We consider here 10 crystals that contain silicon, whose minimum optical phonon frequency and formation energy were computed with SevenNet-l3i5 in SevenNet and are listed in the table that follows.

```
crystal                min. optical phonon at Γ (cm⁻¹)  formation energy (eV/atom)
ScTaSi2O8 (I-4m2)                                  137                     -2.9352
Sc2CuSiN4 (P-6m2)                                   93                     -0.7607
Co2Ni2RuSi10 (R3m)                                  51                     -0.4383
Hf2TiMoSi4 (Pm)                                    103                     -0.6993
HfRuSi (half-Heusler)                               85                     -0.4606
HfMoSiC (R3m)                                      132                     -0.5450
Cu3Pd3Si2 (Pmmm)                                   -25                     -0.2986
Si2GeSnO8 (Cmm2)                                   178                     -2.0285
HfSi2C3 (P3m1)                                      71                      0.1835
MgSiAs2 (I-42d)                                     72                     -0.3142
```

In most cases, the crystal with the higher minimum optical phonon frequency of a given pair is the one with the lower formation energy. The tendency does not hold for HfMoSiC and Sc2CuSiN4. Although the minimum optical phonon frequency of HfMoSiC is higher (132 cm⁻¹ as against 93 cm⁻¹), its formation energy of -0.5450 eV/atom is higher than the -0.7607 eV/atom of Sc2CuSiN4.

As is customary, imaginary phonon frequencies appear in the table as negative numbers. Any such value indicates that the structure in question is not stable as it stands.